Computed formation energy and volume per atom of crystals of space group Pmm2

The table lists 8 crystals of space group Pmm2. For each, the formation energy and volume per atom come from PET-OMat-S calculations run in UPET.

| crystal | formation energy (eV/atom) | volume per atom (Å³) |
|---|---|---|
| In3Cu4Sn | 0.0243 | 18.250 |
| Nb3VCN3 | -0.8304 | 10.671 |
| CsLuTeSe | -1.2873 | 46.917 |
| Nb3VN4 | -1.0376 | 10.387 |
| InNi3Cu3Sn | 0.2587 | 15.411 |
| HfVSiGe | -0.2560 | 16.185 |
| AlGaIn2Sb2As2 | -0.1876 | 29.774 |
| AlGa5Sb5As | -0.1714 | 28.904 |

The volume per atom is largest for CsLuTeSe (46.917 Å³) and smallest for Nb3VN4 (10.387 Å³). For this set, the formation energy and the volume per atom appear unrelated. The 3 crystals that contain vanadium have a mean volume per atom of 12.414 Å³. For the others the mean is 27.851 Å³.